For 8 crystals that contain copper, the densities of states near the Fermi level were calculated at the PBE level in FLEUR. The results are tabulated below. The mean atomic mass was not a result of the calculations. It followed from the chemical formula.

```
crystal     structure  mean atomic mass (u)  DOS within 0.2 eV of the Fermi level (states/eV per atom)
TiCu2Ag         F-43m                 70.71                                                      0.864
MgCuPBr        P4/mmm                 49.68                                                      0.624
Ni2CuSn          Amm2                 74.91                                                      0.631
Ni4CuAuSn2       R-3m                 91.59                                                      0.544
In2Cu       CdI2 type                 97.73                                                      0.354
YNiCu            Imma                 70.38                                                      0.701
AlCu        CsCl type                 45.26                                                      0.344
AlNiCu          I-4m2                 49.74                                                      0.559
```

The upper end of the density of states near the Fermi level range was 0.864 states/eV per atom, for TiCu2Ag. The lower end was 0.344 states/eV per atom, for AlCu. Sorting the entries by mean atomic mass did not bring any order into the density of states near the Fermi level.